Calculated band gap, formation energy and lattice parameter a of crystals of space group P3m1 that contain sulfur

For 10 crystals of space group P3m1 that contain sulfur, the band gap, formation energy and lattice parameter a were calculated with SCAN in VASP, and the results are collected in the table.

```
crystal	band gap (eV)	formation energy (eV/atom)	a (Å)
La2HSeSF	2.3	-2.61	4.1441
HfTiSO	0.0	-2.01	3.1019
Mg2TeS	2.1	-1.26	4.2763
Cd4SeS3	1.2	-0.75	4.1915
Zn2TeS	0.7	-0.63	4.0584
Cd2TeS	0.4	-0.58	4.3747
Pb2TeS	0.6	-0.45	4.2901
Hg4Se3S	0.0	-0.17	4.3031
Hg4SeS3	0.0	-0.17	4.2162
Hg2TeS	0.0	-0.12	4.3833
```

The largest lattice parameter a in the table belongs to Hg2TeS (4.3833 Å), the smallest to HfTiSO (3.1019 Å). There is a tendency for a larger lattice parameter a to go with a higher formation energy. The trend does not hold everywhere. Compared with Hg4SeS3, Cd2TeS has a larger lattice parameter a (4.3747 Å against 4.2162 Å), but its formation energy is lower (-0.58 eV/atom against -0.17 eV/atom). Mg2TeS is another exception: it has the larger lattice parameter a (4.2763 Å against 4.0584 Å for Zn2TeS), yet its formation energy is lower, at -1.26 eV/atom compared with -0.63 eV/atom. Although their lattice parameter a is almost identical, at 4.2763 Å for Mg2TeS and 4.3031 Å for Hg4Se3S, the two differ clearly in formation energy, with -1.26 eV/atom and -0.17 eV/atom. A steady rise in lattice parameter a is seen in Zn2TeS 4.0584 Å, Cd2TeS 4.3747 Å, Hg2TeS 4.3833 Å, where one element moves down its group and the rest stays unchanged.